# Table of minimum direct gap and mean nearest-neighbour distance for crystals that contain tin

I calculated the minimum direct gap and mean nearest-neighbour distance of 15 crystals that contain tin with PBE+D3(BJ), using Quantum ESPRESSO, and the values are collected in the table below. Keep in mind that the mean atomic mass is not a computed result. It is fixed by the composition.

```
crystal,structure,minimum direct gap (eV),mean nearest-neighbour distance (Å),mean atomic mass (u)
Zn4SiSnO8,F-43m,1.4,1.8897,38.3
SnF4,I4/mmm,3.3,1.9705,38.9
SnF4,P2/c,3.5,1.9773,38.9
SiSnC2,I-42d,1.3,1.9672,42.7
SnCl4,I4/mmm,1.4,2.4252,52.1
GeSnS4,P2/m,1.0,2.4631,53.3
BaSnF4,P4/nmm,3.6,2.3467,55.3
MgSn3O4,Amm2,2.0,2.1114,55.6
GeSn3S8,P2/m,1.0,2.5135,57.1
ZnSnS2,Cm,1.4,2.4079,62.1
Sn4SeS7,P3m1,1.3,2.5955,64.9
SnSeS,P6_3mc,0.9,2.6435,76.6
Sn2Se3S,P3m1,0.9,2.6886,84.4
Sn2I3Br,P3m1,1.7,3.1241,116.3
SnPbI4,P2/m,1.9,3.1972,138.9
```

Where the mean nearest-neighbour distance is larger, the mean atomic mass is mostly higher as well. I'd point out SnCl4 and MgSn3O4 as a counterexample. SnCl4 has a mean nearest-neighbour distance of 2.4252 Å and MgSn3O4 one of 2.1114 Å, while their mean atomic masses are 52.1 u and 55.6 u, so the mean atomic mass of SnCl4 is lower. The spread in mean nearest-neighbour distance is set by SnPbI4, at 3.1972 Å, and Zn4SiSnO8, at 1.8897 Å.